The values below were calculated, not measured. They cover mean nearest-neighbour distance, formation energy and density for 9 crystals that contain tungsten and were obtained with rVV10 in the unnamed plane-wave code.

| crystal | structure | mean nearest-neighbour distance (Å) | formation energy (eV/atom) | density (g/cm³) |
|---|---|---|---|---|
| CrW2MoO12 | Cm | 1.750 | -2.07 | 5.80 |
| WMoSeS3 | P3m1 | 2.462 | -0.82 | 6.54 |
| WMo3Se4S4 | Cm | 2.477 | -0.76 | 6.33 |
| Ta2WTe2Se2S2 | P3m1 | 2.631 | -0.52 | 8.06 |
| WMo2Te2Se2S2 | P3m1 | 2.595 | -0.49 | 6.99 |
| WSn3Se4S4 | P-6m2 | 2.684 | -0.18 | 5.80 |
| Re2WTe2Se2S2 | P3m1 | 2.580 | -0.16 | 8.69 |
| WMo3Te8 | Pmm2 | 2.765 | -0.13 | 7.76 |
| WTe2 | Pnma | 2.791 | -0.01 | 8.98 |

Of the crystals listed, WTe2 had the highest formation energy, -0.01 eV/atom, and CrW2MoO12 the lowest formation energy, -2.07 eV/atom. In most pairs of crystals, the one with the higher formation energy also had the larger mean nearest-neighbour distance. Re2WTe2Se2S2 and Ta2WTe2Se2S2 did not fit the tendency. Re2WTe2Se2S2 had the higher formation energy, -0.16 eV/atom against -0.52 eV/atom, and still the smaller mean nearest-neighbour distance, 2.580 Å against 2.631 Å.